## Crystals of two elements: elastic constant C33 and density of states near the Fermi level

This table brings together 7 crystals of two elements and reports their elastic constant C33 and density of states near the Fermi level, which we compute with HSE06 in the unnamed plane-wave code.

```
crystal,structure,C33 (GPa),DOS within 0.2 eV of the Fermi level (states/eV per atom)
Pt3Re,I4/mmm,481,0.492
Ti2In,P6_3/mmc,263,0.696
RuO2,rutile,607,0.182
V2Ga,I4/mmm,265,0.475
NbPt2,I4/mmm,481,0.346
TiAl,P4/mmm,193,0.552
WB,I4_1/amd,645,0.243
```

A higher elastic constant C33 usually goes with a lower density of states near the Fermi level, although the trend is not strict. One exception involves Pt3Re and V2Ga. Although Pt3Re has the higher elastic constant C33, with 481 GPa against 265 GPa, its density of states near the Fermi level of 0.492 states/eV per atom is higher than that of V2Ga, 0.475 states/eV per atom. The elastic constant C33 ranges from 193 GPa for TiAl to 645 GPa for WB. For Ti2In the elastic constant C33 is 263 GPa and for V2Ga it is 265 GPa, almost the same, but the density of states near the Fermi level reaches 0.696 states/eV per atom and 0.475 states/eV per atom respectively.